Calculated volume per atom and density of states near the Fermi level of crystals that contain tantalum

The entries of the following table give the volume per atom and density of states near the Fermi level of 21 crystals that contain tantalum, as computed with PBE+D3(BJ) in VASP.

| crystal | volume per atom (Å³) | DOS within 0.2 eV of the Fermi level (states/eV per atom) |
|---|---|---|
| TaSbS4 (Cm) | 21.4 | 0.22 |
| TaSn2SeS5 (P3m1) | 21.6 | 0.24 |
| TaSn2Se2S4 (P-3m1) | 22.2 | 0.25 |
| TaPtSe2S2 (P-3m1) | 19.7 | 0.34 |
| Ta2NbTe6 (Cm) | 25.1 | 0.38 |
| ZrTaSe4 (P-3m1) | 22.8 | 0.43 |
| TaMoBr2N2 (P-6m2) | 15.0 | 0.48 |
| TaWSe4 (Cm) | 20.4 | 0.49 |
| TaS2 (rutile) | 19.8 | 0.49 |
| TaSeS (P3m1) | 19.8 | 0.49 |
| TiTaS4 (P-6m2) | 18.6 | 0.50 |
| TaBiAs2Cl2 (P-6m2) | 21.4 | 0.51 |
| TaNbSe2S2 (C2/m) | 20.3 | 0.51 |
| TiTaSe2S2 (P3m1) | 19.9 | 0.52 |
| TaWTe2Se2 (P3m1) | 22.6 | 0.55 |
| TaPtTe4 (P2/m) | 26.0 | 0.60 |
| TaFeS4 (P-6m2) | 17.3 | 0.64 |
| TaBiSe2S2 (P3m1) | 22.4 | 0.71 |
| TaO2 (R-3m) | 12.4 | 0.71 |
| ZrTaTeS3 (P3m1) | 21.2 | 0.81 |
| TaNbTe2Se2 (P-6m2) | 23.3 | 1.06 |

Here the density of states near the Fermi level varies without any evident dependence on the volume per atom. Of the crystals listed, TaPtTe4 has the largest volume per atom (26.0 Å³), while the smallest volume per atom belongs to TaO2 (12.4 Å³). For TaSn2SeS5 and ZrTaTeS3, the volume per atom takes almost the same value (21.6 Å³ and 21.2 Å³), whereas the density of states near the Fermi level clearly does not (0.24 states/eV per atom and 0.81 states/eV per atom).